## Results for crystals that contain gallium: volume per atom and density

Calculations with PET-OMat-S, run in UPET, provide the volume per atom and density of the 12 crystals that contain gallium below. Unlike the other columns, the mean atomic mass follows directly from the formula, not from the calculations.

```
crystal,structure,volume per atom (Å³),mean atomic mass (u),density (g/cm³)
ScAlGaN3,Imm2,10.0,30.61,5.09
Al2GaN3,P3m1,11.0,27.62,4.16
GaAlN2,Pmc2_1,11.2,31.18,4.63
CrGaCo2,Heusler,11.7,59.90,8.50
Y3Ga2InN6,Cm,13.0,50.42,6.43
Al5GaAsPN4,P3,14.0,30.55,3.61
Nb5CrGa2,P-4m2,16.7,82.00,8.16
Sc2GaInS6,Cm,22.4,46.68,3.46
Ga3SbAsP,Cm,24.8,72.80,4.87
Ga6Sb2As3P,P1,25.2,76.47,5.03
AlGa2InBi3As,Cm,32.5,122.89,6.28
AlGaIn3Sb5,Cm,33.8,105.00,5.15
```

The volume per atom ranges from 10.0 Å³ for ScAlGaN3 to 33.8 Å³ for AlGaIn3Sb5. As a rule, the volume per atom is larger where the mean atomic mass is higher, with some exceptions.

Against the trend, the volume per atom of GaAlN2 is smaller than that of Al5GaAsPN4, 11.2 Å³ against 14.0 Å³, although its mean atomic mass is higher, 31.18 u against 30.55 u. Averaged over the 3 crystals that contain antimony, the volume per atom is 27.9 Å³. The remaining crystals average 15.8 Å³.